For this exercise we take 9 crystals of two elements and tabulate their volume per atom and band gap, values that were calculated with revPBE+D3(BJ) using CP2K 2026.2. Note that the column for the mean atomic mass comes from the formula alone and not from the calculations.

\begin{tabular}{lrrr}
\hline
crystal & volume per atom (Å³) & band gap (eV) & mean atomic mass (u) \\
\hline
InN (wurtzite) & 15.88 & 0.00 & 64.4 \\
MgB2 (P6/mmm) & 9.24 & 0.00 & 15.3 \\
SnO2 (I4\_1/amd) & 14.24 & 1.08 & 50.2 \\
SiO2 (I4\_1/amd) & 8.58 & 6.23 & 20.0 \\
GeO2 (I4\_1/amd) & 10.76 & 2.00 & 34.9 \\
InSb (wurtzite) & 34.80 & 0.00 & 118.3 \\
Ag3Au (Cu3Au type) & 16.45 & 0.00 & 130.1 \\
SnO2 (Imma) & 21.52 & 1.65 & 50.2 \\
Sb8Te9 (R-3m) & 30.77 & 0.00 & 124.9 \\
\hline
\end{tabular}

Broadly speaking, the crystals with a larger volume per atom are also those with a higher mean atomic mass, though the link is a tendency rather than a rule. A case that runs against it is InSb, whose volume per atom of 34.80 Å³ exceeds the 16.45 Å³ of Ag3Au, while its mean atomic mass of 118.3 u is lower than the value for Ag3Au, 130.1 u. The volume per atom increases steadily through the series SiO2 8.58 Å³, GeO2 10.76 Å³, SnO2 (I4_1/amd) 14.24 Å³, in which one element descends its group of the periodic table.